**Debye temperature and mean nearest-neighbour distance of elemental crystals**

For 9 elemental crystals, I ran PW91 calculations in VASP and collected the Debye temperature and mean nearest-neighbour distance in the table below.

<table>
<tr><th>crystal</th><th>structure</th><th>elastic Debye temperature (K)</th><th>mean nearest-neighbour distance (Å)</th></tr>
<tr><td>Si</td><td>diamond</td><td>632.58</td><td>2.3680</td></tr>
<tr><td>Si</td><td>I4/mmm</td><td>554.79</td><td>2.3551</td></tr>
<tr><td>W</td><td>bcc</td><td>362.10</td><td>2.7633</td></tr>
<tr><td>Ge</td><td>P4_32_12</td><td>320.76</td><td>2.5288</td></tr>
<tr><td>Ir</td><td>fcc</td><td>424.42</td><td>2.7470</td></tr>
<tr><td>Ba</td><td>bcc</td><td>105.05</td><td>4.3317</td></tr>
<tr><td>Pd</td><td>fcc</td><td>257.69</td><td>2.7898</td></tr>
<tr><td>Cu</td><td>fcc</td><td>344.72</td><td>2.5708</td></tr>
<tr><td>Si</td><td>P6_3/mmc</td><td>628.50</td><td>2.3631</td></tr>
</table>

There is a tendency for the mean nearest-neighbour distance to be smaller where the Debye temperature is higher. The trend breaks for Si (diamond) and Si (I4/mmm). Although Si (diamond) has the higher Debye temperature of the two (632.58 K and 554.79 K), its mean nearest-neighbour distance is larger, at 2.3680 Å against 2.3551 Å.